**Formation energy and shear modulus of crystals that contain tellurium**

With PET-OMat-S+D3(BJ) in UPET 0.3.1, the formation energy and shear modulus were calculated for 9 crystals that contain tellurium. The results are listed in the table.

```
crystal	formation energy (eV/atom)	shear modulus (GPa)
In2TeSe (P-6m2)	-0.371	12.0
Cd6Te2SeS3 (P31m)	-0.521	11.8
InBi2SbTe4Se2 (Cm)	-0.260	17.0
Sb2Te2Se (Cm)	-0.174	18.8
In2TeSe (P3m1)	-0.370	13.9
BiSbTe3 (Cm)	-0.176	16.7
AlGa3Ag4Te4Se4 (C2)	-0.318	13.0
Cd4TeSeS2 (I-4)	-0.555	13.9
Sb4Te5Se (R-3m)	-0.162	19.4
```

The shear modulus and the formation energy tend to rise together. A higher shear modulus is mostly found with a higher formation energy. Against this tendency, the formation energy of Cd4TeSeS2 (-0.555 eV/atom) is lower than that of In2TeSe (P-6m2) (-0.371 eV/atom), although Cd4TeSeS2 has a higher shear modulus (13.9 GPa against 12.0 GPa). Averaged over the 4 crystals that contain antimony, the formation energy is -0.193 eV/atom. Averaged over the others, it is -0.427 eV/atom. The formation energy ranges from -0.555 eV/atom for Cd4TeSeS2 to -0.162 eV/atom for Sb4Te5Se.